Calculated change in volume per atom, maximum gap near the Fermi level and substitution energy for point defects in crystals that contain tungsten

For 10 point defects in crystals that contain tungsten, the change in volume per atom, maximum gap near the Fermi level and substitution energy were calculated with PBE+D3(BJ) using VASP, and the results are collected in the table below.

| crystal | crystal structure | defect | change in volume (%) | max. gap near the Fermi level (eV) | substitution energy (eV) |
|---|---|---|---|---|---|
| WSeS | P-6m2 | V-doped, cell of 36 atoms | -0.73 | 0.764 | -0.28 |
| WMo3TeS7 | P3m1 | Sc-doped, cell of 36 atoms | 0.74 | 0.296 | -0.11 |
| W2TeS3 | Pmn2_1 | P-doped, cell of 24 atoms | -2.54 | 0.509 | 0.32 |
| WMoTeS3 | P3m1 | I-doped, cell of 24 atoms | -0.17 | 0.278 | 0.76 |
| W3MoSe8 | Pmm2 | Cl-doped, cell of 24 atoms | -1.22 | 0.686 | 1.02 |
| W3MoTe2Se6 | P3m1 | Sb-doped, cell of 48 atoms | -0.43 | 0.606 | 1.05 |
| WMoSe2S2 | P-6m2 | P-doped, cell of 24 atoms | -0.90 | 0.473 | 1.61 |
| WTeSe | P6_3mc | Sb-doped, cell of 24 atoms | 0.46 | 0.453 | 1.90 |
| WMo3Se7S | P3m1 | Bi-doped, cell of 36 atoms | 1.24 | 0.266 | 2.09 |
| WMo3S8 | P-6m2 | Ga-doped, cell of 48 atoms | 0.79 | 0.472 | 4.67 |

On balance, a larger maximum gap near the Fermi level goes with a smaller change in volume per atom in this set. An exception is V-doped WSeS compared with P-doped W2TeS3: although the maximum gap near the Fermi level of V-doped WSeS is larger (0.764 eV against 0.509 eV), its change in volume per atom is larger (-0.73 % against -2.54 %). The comparison of Ga-doped WMo3S8 with I-doped WMoTeS3 gives a further counter-example. The maximum gap near the Fermi level of Ga-doped WMo3S8 is larger (0.472 eV versus 0.278 eV), yet its change in volume per atom is larger, at 0.79 % as opposed to -0.17 %. The defects are neutral, and their energies are for atoms exchanged with the pure elements.